**Calculated Young's modulus, elastic constant C44 and Debye temperature of crystals of space group P3m1 that contain sulfur**

Listed below are 14 crystals of space group P3m1 that contain sulfur. For each, the Young's modulus, elastic constant C44 and Debye temperature were calculated with MACE-MPA-0, using MACE 0.3.16.

```
crystal      Young's modulus (GPa)  C44 (GPa)  elastic Debye temperature (K)
Hg6TeSe4S                    35.16       11.6                         140.69
Cd3HgTe2S2                   35.72       11.7                         162.41
LiAlS2                       48.42       12.0                         369.56
Cd3HgSeS3                    39.09       12.2                         181.41
Mg2Cd4Se3S3                  41.22       13.6                         211.45
ZnCdHgS3                     48.99       15.3                         212.09
LiGaSeS                      66.41       17.9                         308.68
Zn4TeSe2S                    59.60       18.9                         246.28
LiGaS2                       55.85       19.1                         334.83
Zn3HgSeS3                    65.01       21.6                         254.25
Zn5HgSe3S3                   67.28       22.4                         261.06
ZnBe3Se2S2                  108.62       36.2                         432.13
MgSnPbS3                     65.00       36.7                         252.56
CaTiSO2                     103.68       74.6                         455.09
```

Crystals with a higher Young's modulus mostly have a higher elastic constant C44 as well. This is a tendency, and exceptions occur. Against the trend, the elastic constant C44 of LiGaSeS is lower than that of LiGaS2, at 17.9 GPa against 19.1 GPa. This holds although the Young's modulus of LiGaSeS is higher, at 66.41 GPa against 55.85 GPa.

Zn5HgSe3S3 is a further exception. Its Young's modulus is higher than that of MgSnPbS3, at 67.28 GPa against 65.00 GPa. Its elastic constant C44 is nevertheless lower, at 22.4 GPa against 36.7 GPa. Split the table by whether the crystals contain cadmium. The 4 that do have a mean Young's modulus of 41.26 GPa. The others average 67.50 GPa. Among these crystals, the Young's modulus is highest for ZnBe3Se2S2 (108.62 GPa). It is lowest for Hg6TeSe4S (35.16 GPa).